For 13 point defects in crystals that contain selenium, the maximum shift of a host atom, outward shift of the neighbours and defect formation energy were calculated with SevenNet-l3i5 using SevenNet 0.13.0, and the results are collected below.

| crystal | crystal structure | defect | max. shift of a host atom (Å) | mean outward shift of neighbours (Å) | defect formation energy (eV) |
|---|---|---|---|---|---|
| TaNb3Se8 | P2/m | Se vacancy (site 3 of 4), cell of 23 atoms | 0.36 | 0.313 | 2.7 |
| Na2SeO | P4/mmm | Se vacancy, cell of 31 atoms | 0.20 | 0.156 | 0.1 |
| MgZnTeSe | P3m1 | Mg-on-Zn antisite, cell of 36 atoms | 0.09 | 0.084 | -1.2 |
| Cd2SeS | P3m1 | Se-on-S antisite (site 1 of 2), cell of 32 atoms | 0.09 | 0.083 | 0.0 |
| Zn2SeS | P3m1 | Zn vacancy (next to 3 S and 1 Se), +3% biaxial strain in the (0001) plane, cell of 35 atoms | 0.14 | 0.000 | 3.1 |
| Ta4GaSe8 | F-43m | Ga-on-Se antisite (3-fold site), cell of 26 atoms | 0.10 | -0.061 | 1.9 |
| ZnCd6Se3S4 | R3m | Cd vacancy (site 4 of 6), cell of 41 atoms | 0.16 | -0.080 | 3.3 |
| Sb4Te3Se3 | C2/m | Se-on-Te antisite (6-fold site), cell of 30 atoms | 0.13 | -0.086 | -0.3 |
| MgZn3CdSe5 | Imm2 | Se vacancy (site 2 of 5), cell of 29 atoms | 1.00 | -0.185 | 3.6 |
| NaLiAl2Se4 | C222_1 | Al vacancy (site 1 of 2), cell of 31 atoms | 1.76 | -0.190 | 3.7 |
| InAgSe2 | I-42d | In vacancy, cell of 31 atoms | 0.52 | -0.281 | 3.3 |
| Cd4Te3Se | R3m | Cd vacancy (site 1 of 2), −3% biaxial strain in the (111) plane, cell of 31 atoms | 0.35 | -0.315 | 0.9 |
| In2CdSe4 | P-42m | Cd vacancy, cell of 27 atoms | 0.93 | -0.691 | 2.5 |

The maximum shift of a host atom is usually larger where the defect formation energy is higher. The Cd vacancy in ZnCd6Se3S4 runs against this trend: its defect formation energy is higher than that of the Cd vacancy in In2CdSe4 (3.3 eV against 2.5 eV), yet its maximum shift of a host atom is smaller (0.16 Å against 0.93 Å). The energies listed are for neutral defects. Atoms removed or added are exchanged with the pure elements.